### A table of surface energy and mean nearest-neighbour distance for films that contain nickel

Collected here are the surface energy and mean nearest-neighbour distance of 11 films that contain nickel, as obtained from SevenNet-l3i5 calculations in SevenNet.

```
crystal         crystal structure    film  surface energy (J/m²)  mean nearest-neighbour distance (Å)
MnNiTe2(11-20)               R-3m   5.7 Å                  0.622                                 2.62
TaNi3(100)                   Pmmn   6.4 Å                  1.651                                 2.52
Al2NiRu(110)               P4/mmm  12.6 Å                  1.765                                 2.50
NiPtRu2(010)                 C2/m   5.4 Å                  2.163                                 2.50
CoNiPd2(110)                 Pmm2   4.3 Å                  1.322                                 2.47
Ni2HgSi(110)               P4/mmm   4.0 Å                  0.790                                 2.45
NiSi2(0001)             CdI2 type  10.6 Å                  1.130                                 2.40
ZrNi2Si2(100)              I4/mmm   9.3 Å                  1.700                                 2.37
NiCu2(111)               fluorite   9.3 Å                  1.073                                 2.33
Ni3Se4(001)                  C2/m  10.5 Å                  0.659                                 2.33
CoNiSi4(10-10)               R-3m   5.4 Å                  1.614                                 2.26
```

NiPtRu2(010) has the highest surface energy in the table, 2.163 J/m², and MnNiTe2(11-20) the lowest surface energy, 0.622 J/m². No clear relation between mean nearest-neighbour distance and surface energy appears in this table.